For 12 crystals that contain phosphorus, the volume per atom and formation energy were calculated with PBE, using CP2K, and are collected in the table that follows.

| crystal | structure | volume per atom (Å³) | formation energy (eV/atom) |
|---|---|---|---|
| AlGa5P5N | Cm | 19.10 | -0.4322 |
| GaTlAsP | R3m | 26.39 | -0.0800 |
| NbP2 | C2/m | 16.15 | -0.7389 |
| Al2GaAsP2 | P3m1 | 21.82 | -0.5429 |
| NbP | Cmcm | 15.48 | -0.7737 |
| Ga2AsP | P3m1 | 22.45 | -0.3881 |
| GaIn2Sb2P | Imm2 | 31.06 | -0.1334 |
| Ta2Nb3P5 | Amm2 | 16.00 | -1.0095 |
| Al4Tl4Sb3AsP4 | P3m1 | 28.24 | -0.0026 |
| Ga2SbP | P-4m2 | 25.37 | -0.2315 |
| GaAlP2 | P-4m2 | 20.90 | -0.5533 |
| In5B2As3P4 | R3m | 23.66 | 0.1441 |

Among these crystals, In5B2As3P4 has the highest formation energy and Ta2Nb3P5 the lowest. A general tendency may be observed here: the higher the formation energy, the larger, as a rule, the volume per atom.

Consider, as a counterexample, In5B2As3P4 and GaIn2Sb2P. The formation energy is 0.1441 eV/atom for In5B2As3P4 and -0.1334 eV/atom for GaIn2Sb2P, whereas the volume per atom is 23.66 Å³ and 31.06 Å³, so the volume per atom of In5B2As3P4 is smaller despite its higher formation energy. Averaged over the 3 crystals that contain niobium, the formation energy is -0.8407 eV/atom. For the remaining crystals the mean is -0.2467 eV/atom.